## Computed minimum direct gaps for crystals of space group P3m1

Using GPAW and LDA, we obtained the minimum direct gaps of 8 crystals of space group P3m1, listed in the table that follows. Before the calculations reported here, each structure was relaxed with r2SCAN+rVV10. We include the mean atomic mass for reference. It is obtained from the formula, not computed.

\begin{tabular}{lrr}
\hline
crystal & minimum direct gap (eV) & mean atomic mass (u) \\
\hline
PbI2 & 2.060 & 153.67 \\
Mo2Te2SeS & 0.947 & 93.02 \\
ScGeBi3S7 & 0.854 & 80.75 \\
Mo2TeSe3 & 1.006 & 92.74 \\
W2Mo2Te5Se3 & 0.737 & 119.54 \\
ScGeBi3Te7 & 0.742 & 136.48 \\
ScGeBi3Se7 & 0.593 & 108.11 \\
Mo2TeS3 & 0.884 & 69.28 \\
\hline
\end{tabular}

- Looking at the minimum direct gap, the largest value belongs to PbI2 (2.060 eV) and the smallest to ScGeBi3Se7 (0.593 eV).
- Knowing the mean atomic mass of a crystal in this set says little about its minimum direct gap.
- Going down the group in the series ScGeBi3S7 0.854 eV, ScGeBi3Se7 0.593 eV, ScGeBi3Te7 0.742 eV, the minimum direct gap does not change in one direction throughout.